### Formation energy and density of crystals that contain nickel

The table lists 10 crystals that contain nickel with their formation energy and density. All values were calculated with LDA in SIESTA 5.4.2.

| crystal | formation energy (eV/atom) | density (g/cm³) |
|---|---|---|
| Al6Co2Ni (P-3m1) | -0.3764 | 4.4 |
| Y3Al3NiPd2 (P-6) | -0.8019 | 6.2 |
| Ni3PdSi4 (Pm) | -0.5818 | 6.7 |
| Ni2PdIrSi4 (Pm) | -0.6408 | 8.5 |
| Zn4Ni3Cu (I4/mmm) | -0.2695 | 9.3 |
| NiAg (WC type) | 0.3271 | 10.5 |
| Ni3Pd (Cu3Au type) | 0.0648 | 10.6 |
| NiRh2 (Immm) | 0.0368 | 11.9 |
| Ta2Ni (I4/mcm) | -0.2574 | 15.7 |
| Ni2PdPt2 (Cm) | -0.0109 | 15.8 |

Ni2PdPt2 has the highest density in the table, 15.8 g/cm³. Al6Co2Ni has the lowest, 4.4 g/cm³. Crystals with a higher formation energy mostly have a higher density as well. There are exceptions. Ta2Ni and NiAg are a counterexample. With 0.3271 eV/atom against -0.2574 eV/atom, NiAg has the higher formation energy. But its density is lower: 10.5 g/cm³, against 15.7 g/cm³ for Ta2Ni. Compare Al6Co2Ni with Ni2PdIrSi4 as well. Their formation energies are -0.3764 eV/atom and -0.6408 eV/atom, so the formation energy of Al6Co2Ni is higher. Their densities are 4.4 g/cm³ and 8.5 g/cm³. The density of Al6Co2Ni is thus lower, which again goes against the trend. With LDA, calculated volumes tend to be a little smaller than measured volumes, and densities a little higher.